The values in the table come from vdW-DF3-opt2 calculations in Quantum ESPRESSO 7.5 and give the density and volume per atom of 7 crystals of space group Cmmm. We take the mean atomic mass directly from the formula rather than from the calculations.

| crystal | mean atomic mass (u) | density (g/cm³) | volume per atom (Å³) |
|---|---|---|---|
| AlWS4 | 56.51 | 5.0 | 18.91 |
| NbW | 138.37 | 13.8 | 16.62 |
| Zr4CN3 | 52.37 | 7.1 | 12.21 |
| Hf4CN3 | 96.00 | 13.6 | 11.70 |
| GaAlN2 | 31.18 | 4.5 | 11.56 |
| AlWO4 | 45.80 | 7.6 | 10.07 |
| Ti4CN3 | 30.69 | 5.3 | 9.58 |

Crystals with a larger volume per atom tend to have a higher mean atomic mass as well, though the relation is not strict. Compared with NbW, AlWS4 has a larger volume per atom, 18.91 Å³ against 16.62 Å³, but a mean atomic mass that is lower, 56.51 u against 138.37 u. The volume per atom ranges from 9.58 Å³ for Ti4CN3 to 18.91 Å³ for AlWS4. For the crystals that contain tungsten, 3 in number, the mean volume per atom is 15.20 Å³, while the remaining crystals average 11.26 Å³.